Table of distance to the site's neighbours and change in volume per atom for gallium-doped crystals

CP2K calculations with LDA gave the distance to the site's neighbours and change in volume per atom of the 17 gallium-doped crystals in the table.

| crystal | crystal structure | defect | mean distance to neighbours (Å) | change in volume (%) |
|---|---|---|---|---|
| SnSb2Te2Se2 | R-3m | Ga-doped, cell of 28 atoms | 2.77 | -1.505 |
| GeSn | zinc blende | Ga-doped, cell of 32 atoms | 2.45 | -1.408 |
| PbO2 | Pnma | Ga-doped, cell of 24 atoms | 2.13 | -1.872 |
| Ge6Te5S | P1 | Ga-doped, cell of 24 atoms | 2.95 | -1.351 |
| MgCdS2 | R-3m | Ga-doped, cell of 28 atoms | 2.58 | -0.816 |
| Si3Ge4C | P3m1 | Ga-doped, cell of 32 atoms | 2.31 | 0.016 |
| CdO | zinc blende | Ga-doped, cell of 32 atoms | 1.87 | -2.005 |
| SiGe | I-4m2 | Ga-doped, cell of 30 atoms | 2.39 | 0.482 |
| InAs | zinc blende | Ga-doped, cell of 32 atoms | 2.47 | -1.323 |
| SiSn2C | P-4m2 | Ga-doped, cell of 32 atoms | 2.24 | -1.503 |
| SnPb2TeSe2 | C2/m | Ga-doped, cell of 30 atoms | 2.94 | -0.802 |
| CdHg2Te3 | Imm2 | Ga-doped, cell of 30 atoms | 2.67 | -0.441 |
| ZnTe | P6_422 | Ga-doped, cell of 24 atoms | 2.76 | 1.393 |
| SiGe6 | Cm | Ga-doped, cell of 28 atoms | 2.40 | 0.123 |
| Zn2TeSe | P-4m2 | Ga-doped, cell of 32 atoms | 2.62 | 1.110 |
| Si11Ge3 | Cm | Ga-doped, cell of 28 atoms | 2.38 | 0.141 |
| SiC2N4 | Pn-3m | Ga-doped, cell of 56 atoms | 1.84 | 2.032 |

Ga-doped SiC2N4 has the largest change in volume per atom in the table (2.032 %), and Ga-doped CdO has the smallest change in volume per atom (-2.005 %). A plot of change in volume per atom against distance to the site's neighbours for these crystals would show scatter rather than a trend.